Calculated density of states near the Fermi level, surface energy and mean nearest-neighbour distance of films with (001) faces

Here 16 films with (001) faces are set out with their density of states near the Fermi level, surface energy and mean nearest-neighbour distance. None of these figures is measured: each was computed with PBEsol in the unnamed code.

| crystal | crystal structure | film | DOS within 0.2 eV of the Fermi level (states/eV per atom) | surface energy (J/m²) | mean nearest-neighbour distance (Å) |
|---|---|---|---|---|---|
| RuO2(001) | rutile | 15.5 Å | 0.5 | 2.0 | 1.9062 |
| Sr2AlO4(001) | I4/mmm | 18.7 Å | 1.1 | 0.6 | 2.0807 |
| Pd4S(001) | P-42_1c | 8.3 Å | 0.6 | 1.6 | 2.2816 |
| NiSi(001) | P2_13 | 6.7 Å | 0.4 | 1.1 | 2.2976 |
| TiCr2S4(001) | C2/m | 10.6 Å | 0.7 | 0.4 | 2.3089 |
| Ni2RuSi6(001) | Immm | 11.6 Å | 0.4 | 1.9 | 2.3480 |
| Mn2Fe3(001) | C2/m | 4.4 Å | 1.3 | 3.1 | 2.3801 |
| MnReGe2(001) | P2_1 | 14.4 Å | 0.7 | 2.3 | 2.3935 |
| NiRhAs(001) | P4/nmm | 12.2 Å | 0.3 | 1.7 | 2.3955 |
| PdSe2(001) | Pa-3 | 6.3 Å | 0.3 | 0.3 | 2.4631 |
| Ti2Co(001) | I4/mmm | 9.5 Å | 1.4 | 2.3 | 2.5014 |
| Ti2MoSi6(001) | C222 | 6.5 Å | 0.9 | 2.2 | 2.5484 |
| LuS(001) | rock salt | 8.0 Å | 0.3 | 0.6 | 2.5716 |
| TaSi2(001) | I4/mmm | 12.2 Å | 0.3 | 2.2 | 2.5752 |
| Ta6Mo(001) | C2/m | 14.5 Å | 1.1 | 3.1 | 2.7469 |
| In2Te(001) | C2/m | 12.6 Å | 0.3 | 0.2 | 3.0055 |

Looking down the mean nearest-neighbour distance column, the values run from 1.9062 Å for RuO2(001) up to 3.0055 Å for In2Te(001). Setting the density of states near the Fermi level against the mean nearest-neighbour distance, we find no consistent pattern in these crystals.